### Calculated minimum direct gap, surface energy and electron affinity for films that contain fluorine

The minimum direct gap, surface energy and electron affinity of 8 films that contain fluorine were calculated with LDA, using VASP 6.6.1, and are given in the table.

```
crystal	crystal structure	film	minimum direct gap (eV)	surface energy (J/m²)	electron affinity (eV)
ZnHgF4(100)	Cmmm	14.0 Å	1.3	0.4	6.82
PbClF(100)	P4/nmm	10.0 Å	3.4	0.5	3.16
RbGaF4(100)	I-4m2	3.7 Å	4.7	0.3	3.49
SrF2(110)	fluorite	6.0 Å	5.5	0.7	1.11
Sr2CaF6(11-20)	P-3m1	7.9 Å	5.8	0.7	1.12
Cs2NaScF6(110)	Fm-3m	6.1 Å	6.0	0.5	1.98
RbLaF4(11-20)	R-3m	4.2 Å	6.1	0.4	1.45
LiF(001)	rock salt	5.9 Å	7.2	0.5	0.87
```

A larger minimum direct gap generally goes with a smaller electron affinity here, though not in every case. Compare Cs2NaScF6(110) and SrF2(110). Cs2NaScF6(110) has a larger minimum direct gap (6.0 eV vs 5.5 eV), but its electron affinity is larger: 1.98 eV vs 1.11 eV. LiF(001) has the largest minimum direct gap at 7.2 eV. ZnHgF4(100) has the smallest minimum direct gap at 1.3 eV.